# Crystals of three elements, with calculated band gap and effective electron mass

For 12 crystals of three elements, the band gap and effective electron mass given here were computed at the PBEsol+U level using SIESTA 5.4.2. Before these calculations, all structures were relaxed with PBE. The mean atomic mass requires no calculation beyond the chemical formula of each crystal.

| crystal | band gap (eV) | electron mass (mₑ) | mean atomic mass (u) |
|---|---|---|---|
| HfPbO3 (I4/m) | 2.327 | 0.39 | 86.7 |
| PbZrO3 (I4/m) | 2.310 | 0.41 | 69.3 |
| BiFeO3 (R3c) | 2.135 | 3.28 | 62.6 |
| PbTiO3 (I4/m) | 2.659 | 2.32 | 60.6 |
| HfSn3O8 (P2/m) | 1.057 | 0.21 | 55.2 |
| SnSiO4 (P-3m1) | 1.401 | 0.42 | 35.1 |
| NaCuO (I4/mmm) | 1.538 | 0.62 | 34.2 |
| KCoO2 (I-42d) | 1.153 | 1.83 | 32.5 |
| Ti2N2O (Cmc2_1) | 2.120 | 0.90 | 27.9 |
| SiGeO4 (P-3m1) | 3.429 | 0.51 | 27.5 |
| TiSiO4 (P-3m1) | 3.513 | 1.34 | 23.3 |
| Mg4MnO5 (R-3m) | 2.503 | 0.34 | 23.2 |

Of all entries, BiFeO3 shows the largest effective electron mass (3.28 mₑ). At the other end stands HfSn3O8, with 0.21 mₑ. The effective electron masses and band gaps listed here do not follow each other in any evident way.